# Data brief: maximum gap near the Fermi level and maximum atomic spin moment of point defects in crystals that contain silicon

For 8 point defects in crystals that contain silicon, the maximum gap near the Fermi level and maximum atomic spin moment were calculated with LAK using VASP. The results are tabulated below.

```json
[
  {"crystal": "SiGeSnN4", "crystal structure": "Pm", "defect": "Ga-doped, cell of 28 atoms", "max. gap near the Fermi level (eV)": 1.770, "max. spin moment of an atom (μB)": 0.36},
  {"crystal": "BaSi6N8", "crystal structure": "Imm2", "defect": "C-doped, cell of 30 atoms", "max. gap near the Fermi level (eV)": 2.002, "max. spin moment of an atom (μB)": 0.36},
  {"crystal": "SrSi6N8", "crystal structure": "Imm2", "defect": "Ge-doped, cell of 30 atoms", "max. gap near the Fermi level (eV)": 1.889, "max. spin moment of an atom (μB)": 0.25},
  {"crystal": "SiO2", "crystal structure": "P3_221", "defect": "11.1% Ga", "max. gap near the Fermi level (eV)": 5.816, "max. spin moment of an atom (μB)": 0.20},
  {"crystal": "Si3N4", "crystal structure": "I-43d", "defect": "Bi-doped, cell of 28 atoms", "max. gap near the Fermi level (eV)": 2.019, "max. spin moment of an atom (μB)": 0.16},
  {"crystal": "SiSn3O8", "crystal structure": "R-3", "defect": "Bi-doped, cell of 24 atoms", "max. gap near the Fermi level (eV)": 1.588, "max. spin moment of an atom (μB)": 0.14},
  {"crystal": "Mg2SiO4", "crystal structure": "spinel", "defect": "12.5% Ga", "max. gap near the Fermi level (eV)": 5.842, "max. spin moment of an atom (μB)": 0.09},
  {"crystal": "Mg2Si", "crystal structure": "antifluorite", "defect": "Si vacancy, cell of 47 atoms", "max. gap near the Fermi level (eV)": 0.441, "max. spin moment of an atom (μB)": 0.03}
]
```

- Sorting by the maximum gap near the Fermi level did not bring the maximum atomic spin moment into any clear order here.
- C-doped BaSi6N8 and Bi-doped Si3N4 had nearly the same maximum gap near the Fermi level (2.002 eV and 2.019 eV) but clearly different maximum atomic spin moments (0.36 μB and 0.16 μB).
- Mg2SiO4 with 12.5% Ga had the largest maximum gap near the Fermi level, at 5.842 eV, and the Si vacancy in Mg2Si the smallest, at 0.441 eV.
- The mean maximum gap near the Fermi level was 4.415 eV for the 3 crystals that contain oxygen and 1.624 eV for all other entries.